Using GPAW 26.7.0 at the GLLB-SC level, the minimum direct gaps were worked out for 15 crystals that contain titanium, as the table shows. Before these calculations, the crystal structures had been relaxed with PBE+D3(BJ). The mean atomic mass in the table was not a result of the calculations. It followed directly from the chemical formula.

| crystal | structure | minimum direct gap (eV) | mean atomic mass (u) |
|---|---|---|---|
| TiS3 | P2_1/m | 0.8 | 36.0 |
| HfTiS4 | P2/m | 0.9 | 59.1 |
| Hf2TiS6 | C2/m | 1.0 | 66.4 |
| Hf2TiS6 | P-3m1 | 1.1 | 66.4 |
| Hf3TiS8 | P-3m1 | 1.2 | 70.0 |
| TiSnS4 | P-3m1 | 1.2 | 49.1 |
| ZrTiI2N2 | Pmm2 | 1.2 | 70.2 |
| Ti2BrN2F | Pmm2 | 1.7 | 37.1 |
| HfTiI8 | P2 | 1.9 | 124.2 |
| HfTiN2Cl2 | Pmm2 | 2.1 | 54.2 |
| TiPbI3Cl3 | P3 | 2.1 | 92.8 |
| ZrTiN2Cl2 | Pmm2 | 2.2 | 39.7 |
| HfTiN2Cl2 | P2_1/m | 2.3 | 54.2 |
| HfTiGe2O8 | Pmm2 | 4.2 | 41.6 |
| ZrTiCl8 | P2 | 4.2 | 42.3 |

The mean minimum direct gap was 1.0 eV for the 6 crystals that contain sulfur and 2.4 eV for the remainder. Knowing the mean atomic mass of a crystal here said little about its minimum direct gap.